The table below lists the elastic constant C33, maximum zone-centre phonon frequency without LO shift and elastic constant C12 of 8 crystals of space group R3m, all calculated with PET-MAD-S 1.6+D3(BJ) in UPET 0.3.1.

```json
[
  {"crystal": "SnPbBiP", "C33 (GPa)": 20, "max. phonon at Γ, no LO shift (cm⁻¹)": 351.1, "C12 (GPa)": 18.1},
  {"crystal": "SnPbSbP", "C33 (GPa)": 26, "max. phonon at Γ, no LO shift (cm⁻¹)": 359.5, "C12 (GPa)": 20.6},
  {"crystal": "SnPbAsP", "C33 (GPa)": 25, "max. phonon at Γ, no LO shift (cm⁻¹)": 369.6, "C12 (GPa)": 22.9},
  {"crystal": "Al8As5P3", "C33 (GPa)": 150, "max. phonon at Γ, no LO shift (cm⁻¹)": 465.6, "C12 (GPa)": 45.8},
  {"crystal": "Hg5Se2S3", "C33 (GPa)": 83, "max. phonon at Γ, no LO shift (cm⁻¹)": 274.8, "C12 (GPa)": 47.5},
  {"crystal": "Cd7Se2S5", "C33 (GPa)": 89, "max. phonon at Γ, no LO shift (cm⁻¹)": 302.0, "C12 (GPa)": 49.4},
  {"crystal": "MoAsBr", "C33 (GPa)": 65, "max. phonon at Γ, no LO shift (cm⁻¹)": 315.7, "C12 (GPa)": 50.7},
  {"crystal": "InSbTe2S", "C33 (GPa)": 40, "max. phonon at Γ, no LO shift (cm⁻¹)": 211.0, "C12 (GPa)": 70.8}
]
```

- The maximum zone-centre phonon frequency without LO shift is highest for Al8As5P3 (465.6 cm⁻¹) and lowest for InSbTe2S (211.0 cm⁻¹).
- On the whole, the maximum zone-centre phonon frequency without LO shift is lower in crystals whose elastic constant C12 is higher, although not in every case.
- The tendency breaks down for Al8As5P3 and SnPbBiP: Al8As5P3 has the higher elastic constant C12 of the two (45.8 GPa against 18.1 GPa), yet its maximum zone-centre phonon frequency without LO shift (465.6 cm⁻¹) is higher than that of SnPbBiP (351.1 cm⁻¹).
- For the 4 crystals that contain phosphorus, the maximum zone-centre phonon frequency without LO shift averages 386.5 cm⁻¹. The other crystals in the table average 275.9 cm⁻¹.